The values in the table come from SevenNet-0 calculations in SevenNet 0.13.0 and give the density and volume per atom of 10 crystals of space group R-3m that contain antimony. The column for mean atomic mass comes from the formula alone and not from the calculations.

\begin{tabular}{lrrr}
\hline
crystal & density (g/cm³) & volume per atom (Å³) & mean atomic mass (u) \\
\hline
KNa4CuSb2 & 3.144 & 28.9 & 54.77 \\
Sn4Bi3SbO14 & 7.839 & 13.9 & 65.80 \\
CuSbSe2 & 6.549 & 21.8 & 85.81 \\
SrAg4Sb2 & 7.569 & 23.9 & 108.95 \\
NaPt4Sb2 & 11.966 & 20.8 & 149.55 \\
K4NaCuSb2 & 2.936 & 34.4 & 60.81 \\
Li6SbAs & 3.128 & 15.8 & 29.79 \\
CuSbF4 & 5.232 & 13.8 & 43.55 \\
HgSbSe2 & 7.691 & 25.9 & 120.07 \\
Mg4AlSb & 2.618 & 26.0 & 40.99 \\
\hline
\end{tabular}

The density is highest for NaPt4Sb2, at 11.966 g/cm³, and lowest for Mg4AlSb, at 2.618 g/cm³. In most cases, a crystal with a higher mean atomic mass also has a higher density. Compared with Sn4Bi3SbO14, SrAg4Sb2 has a higher mean atomic mass, 108.95 u against 65.80 u, but a density that is lower, 7.569 g/cm³ against 7.839 g/cm³. The lower density of SrAg4Sb2 compared with Sn4Bi3SbO14 comes entirely from volume. Each atom of SrAg4Sb2 occupies 23.9 Å³, each atom of Sn4Bi3SbO14 only 13.9 Å³, and this outweighs the heavier atoms of SrAg4Sb2.